# Log entry: elastic constant C13, Debye temperature and basal-plane thermal expansion coefficient at 300 K of crystals of two elements

Calculated values, PET-OMAD-S in UPET 0.3.1: elastic constant C13, Debye temperature and basal-plane thermal expansion coefficient at 300 K for 11 crystals of two elements, one row per crystal.

\begin{tabular}{lrrrr}
\hline
crystal & structure & C13 (GPa) & elastic Debye temperature (K) & basal-plane thermal expansion coefficient at 300 K (×10⁻⁶/K) \\
\hline
WMo & P4/nmm & 198 & 358.00 & 5.23 \\
WMo2 & I4/mmm & 191 & 370.77 & 5.27 \\
NbW2 & I4/mmm & 179 & 317.40 & 5.46 \\
NbC & WC type & 156 & 565.26 & 4.83 \\
CoBi & NiAs type & 84 & 270.12 & 18.98 \\
PtPb & NiAs type & 74 & 144.42 & 27.94 \\
Hg2Pd & P4/mmm & 72 & 170.68 & 19.84 \\
ZrO2 & P4\_2/nmc & 64 & 539.90 & 8.65 \\
ZnS & wurtzite & 42 & 358.13 & 8.65 \\
Mg3Sb2 & P-3m1 & 24 & 244.85 & 15.73 \\
Li3In2 & R-3m & 6 & 271.97 & 29.36 \\
\hline
\end{tabular}

Where the Debye temperature is higher, the basal-plane thermal expansion coefficient at 300 K is usually smaller. The rule is not strict. ZrO2 and WMo do not fit the trend: Debye temperature 539.90 K against 358.00 K, yet basal-plane thermal expansion coefficient at 300 K 8.65 ×10⁻⁶/K against 5.23 ×10⁻⁶/K, so the basal-plane thermal expansion coefficient at 300 K of ZrO2 is larger.